Films with (001) faces: minimum direct gap, ionisation energy and electron affinity

For 6 films with (001) faces, the minimum direct gap, ionisation energy and electron affinity given below were obtained from BLYP calculations carried out in VASP. Prior to these calculations, all structures were relaxed with PBEsol.

```
crystal,crystal structure,film,minimum direct gap (eV),ionisation energy (eV),electron affinity (eV)
ZrGeO4(001),I4_1/a,7.9 Å,3.9,7.385,3.488
BiAsO4(001),I4_1/a,8.7 Å,2.9,7.105,4.386
YNbO4(001),P2/c,10.5 Å,3.6,7.057,3.557
BiVO4(001),I4_1/a,11.6 Å,2.2,7.030,4.893
InI(001),Cmcm,11.7 Å,1.6,4.913,3.321
Sc2GaN3(001),I4/mmm,6.6 Å,1.0,3.185,2.145
```

ZrGeO4(001) and Sc2GaN3(001) mark the two ends of the minimum direct gap range, at 3.9 eV and 1.0 eV respectively. Ionisation energy and minimum direct gap are positively correlated in this set: crystals whose ionisation energy is higher mostly have a larger minimum direct gap. BiAsO4(001) and YNbO4(001) run counter to this tendency. With 7.105 eV, BiAsO4(001) has a higher ionisation energy than YNbO4(001) with 7.057 eV, but a smaller minimum direct gap: 2.9 eV compared with 3.6 eV. For YNbO4(001) and BiVO4(001), the ionisation energy is almost the same (7.057 eV versus 7.030 eV), whereas the minimum direct gap differs clearly (3.6 eV versus 2.2 eV).